# Calculated distance to the site's neighbours and change in volume per atom for point defects in crystals that contain silicon

Using VASP 6.6.1 at the PBE level, we have calculated the distance to the site's neighbours and change in volume per atom of 9 point defects in crystals that contain silicon, and the table below sets them side by side.

```
crystal   crystal structure                                           defect  mean distance to neighbours (Å)  change in volume (%)
SiC                  P6_3mc                                          12.5% N                           1.8997                -0.895
Si5Ge3                 Cmm2                                           10% Ga                           2.4225                 1.103
CoSi2              fluorite                                           25% Pd                           2.4629                 5.957
Si6GeSn5               P3m1                       Ga-doped, cell of 36 atoms                           2.4975                -1.440
RhSi                  P2_13                       Ga-doped, cell of 32 atoms                           2.5905                 0.761
W2MoSi6                C222                                         12.5% Nb                           2.6478                 0.577
Si2GeSn                  Pm  25% Pb, +1.5% biaxial strain in the (010) plane                           2.6656                 0.448
WSi2                 P6_222                                         16.7% Sb                           2.7595                 9.517
Hf5Si3             P6_3/mcm                                            5% Nb                           3.1615                -0.555
```

For these crystals, knowing the change in volume per atom tells us little about the distance to the site's neighbours, since the two are not clearly related here. In the table, Hf5Si3 with 5% Nb has the largest distance to the site's neighbours and SiC with 12.5% N the smallest, with values of 3.1615 Å and 1.8997 Å respectively.